Using VASP with PBE, we calculated the density and volume per atom of 17 crystals of two elements, and the results are collected in the table. Mean atomic mass is not a calculated result but follows from the chemical formula.

```
crystal,density (g/cm³),volume per atom (Å³),mean atomic mass (u)
CsSe (P6_3mc),3.57,49.27,105.9
Y4I (P-43m),4.04,39.62,96.5
Pb3S2 (R-3m),8.15,27.95,137.1
PtTe2 (CdI2 type),9.60,25.96,150.1
Zr2Si (F-43m),5.04,23.14,70.2
TiSn2 (P6/mmm),7.05,22.39,95.1
CoSn (P6_3/mmc),7.01,21.04,88.8
Si5O (P6/mmm),2.16,20.05,26.1
SiP2 (Pa-3),3.16,15.77,30.0
V3Al13 (P1),3.35,15.59,31.5
Si4B (Im-3m),2.96,13.79,24.6
NaC2 (Pmmn),2.05,12.72,15.7
Ga2C3 (P-3m1),5.09,11.44,35.1
AlN (P6_3mc),3.20,10.64,20.5
Li3H2 (P-62m),0.72,10.51,4.6
AlN (Cc),3.48,9.77,20.5
C3N2 (P-6m2),3.06,6.94,12.8
```

Across the table, density mostly increases along with mean atomic mass, so a higher mean atomic mass tends to mean a higher density. CsSe and CoSn run against this tendency: CsSe has the higher mean atomic mass of the two (105.9 u against 88.8 u), yet its density is lower (3.57 g/cm³ against 7.01 g/cm³). More room per atom decides the case of CsSe and CoSn: 49.27 Å³ against 21.04 Å³. With density equal to mean atomic mass over volume per atom, this makes CsSe the less dense crystal despite its heavier atoms. Also against the trend: SiP2 has a higher mean atomic mass than AlN (Cc) (30.0 u vs. 20.5 u) but a lower density (3.16 g/cm³ vs. 3.48 g/cm³). For SiP2, the heavier atoms do not make it the denser crystal. Each atom occupies 15.77 Å³, compared with 9.77 Å³ for AlN (Cc), and density is mean atomic mass divided by volume per atom. That settles which of the two is less dense. Among all entries, PtTe2 shows the highest density (9.60 g/cm³) and Li3H2 the lowest (0.72 g/cm³).

Usually, PBE overestimates volumes slightly, so densities come out slightly low.